# Calculated density of states near the Fermi level and Fermi velocity of crystals that contain rhodium

This table gives the density of states near the Fermi level and Fermi velocity of 12 crystals that contain rhodium as calculated with PBE in Elk 10.4.9. Unlike the other columns, the mean atomic mass needs no calculation. It is fixed by the chemical formula.

```
crystal             DOS within 0.2 eV of the Fermi level (states/eV per atom)  mean atomic mass (u)  mean Fermi velocity (×10⁵ m/s)
RhGe (zinc blende)                                                        0.4                    88                           8.126
Al2CuRh (P4/mmm)                                                          0.3                    55                           7.189
Al2PtRh (P4/mmm)                                                          0.4                    88                           6.029
RhTe2 (CdI2 type)                                                         0.6                   119                           5.939
AlRh (CsCl type)                                                          0.3                    65                           5.497
ZrRh (CsCl type)                                                          1.0                    97                           5.400
RhGe (wurtzite)                                                           0.5                    88                           5.377
AlRh (R-3m)                                                               0.7                    65                           5.039
Al2NiRh (P4/mmm)                                                          0.4                    54                           4.668
AlRh (P3m1)                                                               0.7                    65                           4.643
La2ZnRh (P4/mmm)                                                          0.9                   112                           3.790
RhGe (CsCl type)                                                          1.2                    88                           3.378
```

In most pairs of crystals, the one with the higher Fermi velocity has the lower density of states near the Fermi level. The Fermi velocity of RhTe2 is higher than that of Al2NiRh, 5.939 ×10⁵ m/s compared with 4.668 ×10⁵ m/s, and still its density of states near the Fermi level is higher: 0.6 states/eV per atom for RhTe2, 0.4 states/eV per atom for Al2NiRh.